Calculated maximum zone-centre phonon frequency without LO shift, transverse speed of sound, electronic permittivity and birefringence of crystals that contain scandium

For 8 crystals that contain scandium, we calculated the maximum zone-centre phonon frequency without LO shift, transverse speed of sound, electronic permittivity and birefringence with PBE, using VASP 6.6.1. The results are collected in the table below.

| crystal | structure | max. phonon at Γ, no LO shift (cm⁻¹) | transverse speed of sound (km/s) | electronic relative permittivity | birefringence, extraordinary less ordinary index |
|---|---|---|---|---|---|
| ScInO3 | R32 | 592.5 | 3.507 | 4.772 | -0.08 |
| ScGaN2 | P3m1 | 601.5 | 3.608 | 6.616 | -0.05 |
| Sc2CdO4 | spinel | 607.4 | 3.467 | 4.589 | 0.00 |
| LuSc2AlO6 | R3 | 631.8 | 3.827 | 4.381 | -0.07 |
| ScGa3O6 | R3 | 640.3 | 3.773 | 4.591 | -0.05 |
| ScAlN2 | R3m | 673.5 | 4.204 | 5.966 | -0.06 |
| ScAlO3 | R3c | 674.3 | 4.971 | 4.208 | -0.06 |
| ScGa2N3 | P6_3mc | 690.9 | 3.724 | 6.433 | -0.03 |

A higher maximum zone-centre phonon frequency without LO shift is mostly accompanied by a higher transverse speed of sound in this set, though not in every case. An example that departs from the trend is ScGa2N3. Its maximum zone-centre phonon frequency without LO shift of 690.9 cm⁻¹ lies above the 631.8 cm⁻¹ of LuSc2AlO6, yet its transverse speed of sound is lower: 3.724 km/s against 3.827 km/s. Taking only the 3 crystals that contain aluminium, the mean transverse speed of sound comes to 4.334 km/s. Over all other entries it is 3.616 km/s.